Worked example: defect formation energy and density of states near the Fermi level of point defects in crystals that contain germanium

Here are 10 point defects in crystals that contain germanium together with their defect formation energy and density of states near the Fermi level. These values are calculated, not measured: the method is PBEsol, and the program is the unnamed code.

| crystal | crystal structure | defect | defect formation energy (eV) | DOS within 0.4 eV of the Fermi level (states/eV per atom) |
|---|---|---|---|---|
| W2MoSi4Ge2 | Cm | Si-on-W antisite (next to 10 Si), cell of 27 atoms | 4.7 | 0.311 |
| LaRhGe3 | Fmm2 | Ge vacancy (5-fold site), +1.2% biaxial strain in the (110) plane, cell of 24 atoms | 2.0 | 0.357 |
| FeGe | P2_13 | Ge-on-Fe antisite, cell of 32 atoms | 2.6 | 0.753 |
| Zr5TaGe4 | P4/m | Zr vacancy (6-fold site), cell of 29 atoms | 3.9 | 0.639 |
| PdPtGe | Pm | Pt vacancy (site 2 of 3), cell of 26 atoms | 0.9 | 0.251 |
| SrNi2Ge | P6_3/mmc | Ni-on-Ge antisite, cell of 32 atoms | 1.6 | 0.661 |
| WSiGe | C2/m | Si-on-Ge antisite, cell of 36 atoms | -0.6 | 0.195 |
| Ti4Si3Ge | P2/m | Ge-on-Si antisite (site 3 of 3), cell of 32 atoms | 0.2 | 0.579 |
| Ti4Si5Ge3 | C2 | Ti vacancy (site 2 of 3), cell of 35 atoms | 3.7 | 0.416 |
| GaFe3Ge2 | P6/mmm | Fe vacancy, cell of 35 atoms | 1.4 | 0.645 |

In this set of crystals, knowing the defect formation energy tells us little about the density of states near the Fermi level. The defect formation energy ranges from -0.6 eV for the Si-on-Ge antisite in WSiGe up to 4.7 eV for the Si-on-W antisite in W2MoSi4Ge2.

These are neutral defects, and the energies count atoms as exchanged with the pure elements.